A table of crystals that contain indium with Debye temperature and formation energy

We ran SevenNet-l3i5+D3(BJ) in SevenNet on 16 crystals that contain indium. What came out is the Debye temperature and formation energy you see in the table.

```json
[
  {"crystal": "GaIn5Sb6", "structure": "Cm", "elastic Debye temperature (K)": 153.4, "formation energy (eV/atom)": -0.0399},
  {"crystal": "GaIn2Sb3", "structure": "Cc", "elastic Debye temperature (K)": 163.6, "formation energy (eV/atom)": -0.0551},
  {"crystal": "AlGaIn2Sb4", "structure": "Cm", "elastic Debye temperature (K)": 174.8, "formation energy (eV/atom)": -0.0596},
  {"crystal": "AlGa2InSb4", "structure": "Cm", "elastic Debye temperature (K)": 185.7, "formation energy (eV/atom)": -0.0703},
  {"crystal": "AlIn3Sb2P2", "structure": "R3m", "elastic Debye temperature (K)": 213.6, "formation energy (eV/atom)": -0.0875},
  {"crystal": "GaIn5SbAs5", "structure": "Cm", "elastic Debye temperature (K)": 207.0, "formation energy (eV/atom)": -0.1627},
  {"crystal": "GaIn5As6", "structure": "Cm", "elastic Debye temperature (K)": 222.2, "formation energy (eV/atom)": -0.1892},
  {"crystal": "ScGaIn4N6", "structure": "P3", "elastic Debye temperature (K)": 387.6, "formation energy (eV/atom)": -0.3906},
  {"crystal": "ScInN2", "structure": "Imma", "elastic Debye temperature (K)": 555.7, "formation energy (eV/atom)": -0.9564},
  {"crystal": "ScInN2", "structure": "Fd-3m", "elastic Debye temperature (K)": 533.2, "formation energy (eV/atom)": -0.9668},
  {"crystal": "AlGaIn2O6", "structure": "P-3m1", "elastic Debye temperature (K)": 524.8, "formation energy (eV/atom)": -2.0729},
  {"crystal": "ScInCdO4", "structure": "R3m", "elastic Debye temperature (K)": 347.6, "formation energy (eV/atom)": -2.1131},
  {"crystal": "ScIn3O6", "structure": "R-3", "elastic Debye temperature (K)": 450.6, "formation energy (eV/atom)": -2.1262},
  {"crystal": "ScGaIn2O6", "structure": "P-6m2", "elastic Debye temperature (K)": 468.0, "formation energy (eV/atom)": -2.1733},
  {"crystal": "ScZnInO4", "structure": "R3m", "elastic Debye temperature (K)": 435.3, "formation energy (eV/atom)": -2.2305},
  {"crystal": "Al3InO6", "structure": "Cm", "elastic Debye temperature (K)": 610.3, "formation energy (eV/atom)": -2.6626}
]
```

Now compare the formation energy with the Debye temperature. A higher formation energy mostly comes with a lower Debye temperature. But look at ScInN2 (Imma) and ScZnInO4. ScInN2 (Imma) has the higher formation energy, -0.9564 eV/atom against -2.2305 eV/atom. Yet its Debye temperature is higher: 555.7 K against 435.3 K. Now group them. Crystals that contain oxygen: 6 of them, mean formation energy -2.2298 eV/atom. All the others: mean formation energy -0.2978 eV/atom.